For each of 9 crystals of four elements, the density and volume per atom given in the table were obtained from PET-OMat-S calculations carried out with UPET.

\begin{tabular}{lrrr}
\hline
crystal & structure & density (g/cm³) & volume per atom (Å³) \\
\hline
HfWCN & R3m & 14.4 & 11.21 \\
TaNb2CN2 & Immm & 10.0 & 11.21 \\
Li3Co2NiO6 & C2/m & 4.9 & 8.36 \\
ScAl2Ga3N6 & P3m1 & 4.6 & 11.85 \\
Li2MnFeO4 & P2 & 4.1 & 9.46 \\
Li2Zn2AsP & P-4m2 & 4.1 & 16.81 \\
ZnCu2SiS4 & I-4 & 3.9 & 18.35 \\
CaZnI2F2 & R-3m & 3.1 & 35.06 \\
Mg4TeSeS2 & P3m1 & 2.9 & 26.59 \\
\hline
\end{tabular}

The data suggest an inverse tendency: where the density is higher, the volume per atom is usually smaller. An exception is HfWCN. Its density (14.4 g/cm³) is higher than that of Li3Co2NiO6 (4.9 g/cm³), yet its volume per atom, 11.21 Å³, is larger than the 8.36 Å³ of Li3Co2NiO6.

Of the two, HfWCN is denser even though its atoms occupy more volume. The reason is the mean atomic mass, 97.09 u for HfWCN and 24.45 u for Li3Co2NiO6. The 3 crystals that contain zinc have a mean volume per atom of 23.41 Å³, compared with 13.11 Å³ for the remaining ones.